For 8 crystals that contain oxygen, the table gives the density and volume per atom as obtained from PBEsol+D3(BJ) calculations carried out with GPAW 26.7.0. The mean atomic mass in the table is not a result of the calculations but follows directly from the chemical formula.

| crystal | structure | density (g/cm³) | mean atomic mass (u) | volume per atom (Å³) |
|---|---|---|---|---|
| PbZrO3 | cubic perovskite | 8.29 | 69.3 | 13.88 |
| SnO | P4/nmm | 6.96 | 67.4 | 16.08 |
| Cu2O | Pn-3m | 6.36 | 47.7 | 12.45 |
| CuO | P4/mmm | 6.18 | 39.8 | 10.68 |
| SrNbO3 | cubic perovskite | 5.99 | 45.7 | 12.68 |
| TiO | WC type | 5.75 | 31.9 | 9.22 |
| SiO2 | P6_422 | 2.39 | 20.0 | 13.89 |
| SiO2 | R32 | 2.07 | 20.0 | 16.09 |

- Between the density and the volume per atom there is no clear relation in this table.
- The density of a crystal is its mean atomic mass divided by its volume per atom. With the mass in u and the volume in Å³, multiplying by 1.6605 gives the density in g/cm³.
- Of the crystals listed, SiO2 (R32) has the largest volume per atom, 16.09 Å³, and TiO the smallest, 9.22 Å³.